## Worked example with films with (001) faces and their band gap and electron affinity

We calculated the band gap and electron affinity for 10 films with (001) faces and collected the results in the table below. The method was LDA, and the program was GPAW.

| crystal | crystal structure | film | band gap (eV) | electron affinity (eV) |
|---|---|---|---|---|
| NaF(001) | rock salt | 4.5 Å | 5.80 | 1.36 |
| Ba2SnO4(001) | – | 13 Å, Ba at the surface | 2.67 | 1.40 |
| MgO(001) | rock salt | 12.5 Å | 3.81 | 1.71 |
| SrS(001) | – | 9 Å, Sr at the surface | 2.31 | 2.41 |
| SiGe(001) | Pmma | 5.5 Å, H-capped | 1.70 | 3.55 |
| SrPb2S3(001) | – | 9 Å, Pb at the surface | 0.93 | 3.81 |
| PbS(001) | rock salt | 8.8 Å | 0.78 | 3.81 |
| ScTaO4(001) | P2/c | 7.6 Å | 2.93 | 3.87 |
| Mg2SO(001) | – | 8 Å, S at the surface | 0.40 | 4.28 |
| ZnSnO3(001) | C2/m | 17.4 Å | 1.43 | 6.55 |

As a rule, a larger band gap went along with a smaller electron affinity in this table. The rule was a tendency, and it had exceptions. The trend breaks for ScTaO4(001) and SiGe(001). Although the band gap of ScTaO4(001) is larger (2.93 eV, compared with 1.70 eV for SiGe(001)), the electron affinity of ScTaO4(001) is larger (3.87 eV, compared with 3.55 eV). Likewise, ZnSnO3(001) had a larger band gap than PbS(001) (1.43 eV versus 0.78 eV). Its electron affinity, however, was larger: we obtained 6.55 eV for ZnSnO3(001) and 3.81 eV for PbS(001).